The table summarizes the volume per atom and degree of spin polarisation near the Fermi level computed for 9 crystals of space group P4/mmm, using the PBEsol method as implemented in VASP 6.6.1.

| crystal | volume per atom (Å³) | degree of spin polarisation (%) |
|---|---|---|
| FeCoNi6 | 10.50 | 76.2 |
| Mn6SiSnC2 | 10.76 | 37.1 |
| Ca2MnZnO6 | 10.79 | 58.2 |
| FeCoNi5Pd | 11.11 | 77.8 |
| FeNi6Sb | 11.55 | 49.0 |
| La2TiMnO6 | 11.58 | 41.3 |
| KGdRu2O6 | 11.67 | 7.3 |
| Sr2RuBiO6 | 13.94 | 56.4 |
| Ca2CoAg | 21.35 | 62.9 |

Among the crystals listed, FeCoNi5Pd exhibits the highest degree of spin polarisation near the Fermi level, at 77.8 %, while KGdRu2O6 exhibits the lowest, at 7.3 %. The degree of spin polarisation near the Fermi level and the volume per atom of the listed crystals do not appear to be correlated in any clear way. Averaged over the 3 crystals that contain cobalt, the degree of spin polarisation near the Fermi level amounts to 72.3 %. The average over the rest of the table is 41.5 %.